## Computed Poisson's ratio, formation energy, lattice parameter a and c-axis thermal expansion coefficient at 300 K across crystals of the NiAs type

For 14 crystals of the NiAs type, we calculated Poisson's ratio, formation energy, lattice parameter a and c-axis thermal expansion coefficient at 300 K with PET-OMAD-S, using UPET. The results are given in the following table.

| crystal | Poisson's ratio | formation energy (eV/atom) | a (Å) | c-axis thermal expansion coefficient at 300 K (×10⁻⁶/K) |
|---|---|---|---|---|
| AlRu | 0.36 | −0.36 | 2.850 | 11.14 |
| AlRh | 0.33 | −0.76 | 2.889 | 5.43 |
| AlAg | 0.37 | −0.09 | 2.903 | 4.92 |
| NbC | 0.28 | −0.57 | 3.075 | 3.04 |
| VP | 0.21 | −0.92 | 3.080 | 2.70 |
| MoP | 0.26 | −0.67 | 3.156 | −4.29 |
| TiS | 0.19 | −1.60 | 3.205 | 0.08 |
| GaAs | 0.43 | −0.02 | 3.736 | 29.88 |
| CdS | 0.41 | −0.50 | 3.812 | 27.99 |
| InAs | 0.39 | −0.02 | 3.948 | 17.22 |
| CdSe | 0.42 | −0.44 | 3.995 | 35.14 |
| PtSn | 0.34 | −0.59 | 4.121 | 4.47 |
| PdTe | 0.40 | −0.35 | 4.175 | 13.83 |
| AuSn | 0.36 | −0.20 | 4.326 | 23.59 |

When the crystals are compared pairwise, the one with the larger c-axis thermal expansion coefficient at 300 K mostly has the higher Poisson's ratio too. An exception is found in AuSn and PdTe. The c-axis thermal expansion coefficient at 300 K is 23.59 ×10⁻⁶/K for AuSn and 13.83 ×10⁻⁶/K for PdTe, so AuSn has the larger c-axis thermal expansion coefficient at 300 K, while its Poisson's ratio, 0.36, is lower than that of PdTe, 0.40. At the upper end of the c-axis thermal expansion coefficient at 300 K column stands CdSe with 35.14 ×10⁻⁶/K. At the lower end stands MoP with -4.29 ×10⁻⁶/K.